Below are surface energy and mean nearest-neighbour distance of 10 films with (10-10) faces. All values were calculated with r2SCAN using the unnamed code.

```
crystal         crystal structure    film  surface energy (J/m²)  mean nearest-neighbour distance (Å)
Ta2AlC(10-10)            P6_3/mmc   8.0 Å                   3.11                               2.2792
CoCuSn2(10-10)              P-3m1  13.8 Å                   1.16                               2.5230
Zn2Ag(10-10)             P6_3/mmc   4.4 Å                   0.97                               2.6064
CoNiSi4(10-10)               R-3m   6.5 Å                   1.99                               2.2731
Ta2C(10-10)             CdI2 type  13.4 Å                   3.91                               2.1591
MgPb(10-10)                  R-3m   9.3 Å                   0.49                               2.9935
InN(10-10)               wurtzite   6.2 Å                   1.35                               2.0702
CdSe(10-10)              wurtzite  11.4 Å                   0.33                               2.6019
NbS(10-10)              NiAs type  11.3 Å                   0.86                               2.4506
CaMg2(10-10)             P6_3/mmc  10.8 Å                   0.70                               3.2279
```

Where the mean nearest-neighbour distance is larger, the surface energy is usually lower. The trend breaks for Ta2AlC(10-10) and InN(10-10). Although the mean nearest-neighbour distance of Ta2AlC(10-10) is larger, at 2.2792 Å against 2.0702 Å, its surface energy of 3.11 J/m² is higher than the 1.35 J/m² of InN(10-10). The same holds for CaMg2(10-10) and CdSe(10-10). With 3.2279 Å, CaMg2(10-10) has a larger mean nearest-neighbour distance than CdSe(10-10) at 2.6019 Å, but its surface energy of 0.70 J/m² is higher than the value of 0.33 J/m² found for CdSe(10-10). Of all entries, Ta2C(10-10) reaches the highest surface energy (3.91 J/m²), while CdSe(10-10) has the lowest (0.33 J/m²).